**Results for crystals that contain germanium: Poisson's ratio and electron–phonon coupling constant**

Using the unnamed code with PBEsol, we obtained the Poisson's ratio and electron–phonon coupling constant of 17 crystals that contain germanium, listed in the table below. The mean atomic mass is not a result of the calculations. It follows directly from the formula.

```
crystal	structure	Poisson's ratio	electron–phonon coupling λ	mean atomic mass (u)
HfNbGe2	P4/mmm	0.326	0.98	104
ZrTaGe2	P4/mmm	0.313	0.78	104
LiAgGe	P6_3/mmc	0.357	0.78	62
TiNbSiGe	Cmm2	0.306	0.76	60
CuAgGe2	P-3m1	0.365	0.75	79
TiTaGe2	P4/mmm	0.331	0.69	94
ZrTaGe2	R-3m	0.312	0.68	104
NbRuGe	P-6m2	0.320	0.60	89
SrPdGe3	I4mm	0.318	0.45	82
Ca3GeN	Pm-3m	0.224	0.42	41
La2SiGe	Amm2	0.258	0.41	95
Mo2GeC	P-6m2	0.257	0.33	69
Pd4SiGe	P4/mmm	0.371	0.29	88
Ta2Si3Ge	P4mm	0.196	0.28	86
Ti2MoSi4Ge2	C222	0.181	0.24	50
NbMoGe4	P4/mmm	0.187	0.21	80
WSiGe	I4mm	0.186	0.11	95
```

The table shows a tendency for the Poisson's ratio to rise along with the electron–phonon coupling constant. TiNbSiGe and Pd4SiGe go against this tendency. TiNbSiGe has the larger electron–phonon coupling constant (0.76 against 0.29), yet its Poisson's ratio, 0.306, is lower than that of Pd4SiGe, 0.371. The electron–phonon coupling constant spans from 0.11 for WSiGe to 0.98 for HfNbGe2.